The table below covers 14 crystals of four elements and gives the elastic constant C33, elastic constant C44, minimum optical phonon frequency and elastic constant C13 of each. PBE+D3(BJ) calculations in CP2K 2026.2 supply every value.

```
crystal      structure  C33 (GPa)  C44 (GPa)  min. optical phonon at Γ (cm⁻¹)  C13 (GPa)
Al2GaInO6           R3        309      96.37                            158.5      98.54
SrCaGe2O6       P4/mmm        291     134.96                             95.7      94.92
SrGe2PbO6       P4/mmm        264     138.55                             56.5      96.53
AlBSbAs            R3m        191      45.69                             78.0      32.59
GaBSbAs            R3m        179      46.67                             64.6      33.07
InBSbAs            R3m        167      33.19                             51.9      34.86
AlInSbAs          P3m1        112      20.99                             38.0      26.76
Cd2HgSeS2         P3m1         82      11.99                             24.1      38.44
Ga2In2Bi3As        R3m         78      17.58                             25.0      23.61
CdSnSbP            R3m         78      10.67                             40.2      20.40
CdSnBiP            R3m         65       3.91                             34.8      17.66
RbGeIBr2        P4/mmm         54       8.14                            -60.6       7.48
RbSnIBr2        P4/mmm         47       3.90                            -30.8       5.06
RbSrIBr2        P4/mmm         39       3.72                            -36.6       4.37
```

The table's highest elastic constant C44 belongs to SrGe2PbO6 (138.55 GPa), its lowest to RbSrIBr2 (3.72 GPa). The data show a tendency for the elastic constant C33 to follow the elastic constant C44, so crystals with a higher elastic constant C44 mostly show a higher elastic constant C33. SrGe2PbO6 and Al2GaInO6 run against this tendency: SrGe2PbO6 has the higher elastic constant C44 (138.55 GPa against 96.37 GPa), yet its elastic constant C33 is lower (264 GPa against 309 GPa).

A negative value in the phonon table marks an imaginary frequency, and an imaginary frequency shows that the structure is not stable in this form.